The substitution energy and change in volume per atom of molybdenum-doped crystals

The table below holds 8 molybdenum-doped crystals. Its columns give the substitution energy and change in volume per atom. The values come from calculations with MACE-MPA-0 in MACE 0.3.16.

| crystal | crystal structure | defect | substitution energy (eV) | change in volume (%) |
|---|---|---|---|---|
| SiC | P3m1 | Mo-doped, cell of 40 atoms | 3.3 | 1.27 |
| Zr3TiN4 | Pm-3m | Mo-doped, cell of 32 atoms | 2.4 | 0.19 |
| Cu2ZnSnS4 | I-42m | Mo-doped, cell of 40 atoms | 1.9 | 0.62 |
| Hf2S | P6_3/mmc | Mo-doped, cell of 24 atoms | 1.7 | -1.51 |
| Nb2VCN2 | P-6m2 | Mo-doped, cell of 24 atoms | 0.7 | 0.97 |
| TiCr2 | cubic Laves | Mo-doped, cell of 24 atoms | 0.3 | 1.18 |
| Mn4Al11 | P-1 | Mo-doped, cell of 30 atoms | 0.1 | 1.81 |
| V3Sn | Pm-3n | Mo-doped, cell of 32 atoms | -0.1 | 0.62 |

The range of the change in volume per atom runs from -1.51 % for Mo-doped Hf2S to 1.81 % for Mo-doped Mn4Al11. Compare the change in volume per atom with the substitution energy. No clear pattern connects the two in this table. The defect energies use the pure elements as the source and sink of atoms. The defects themselves are neutral.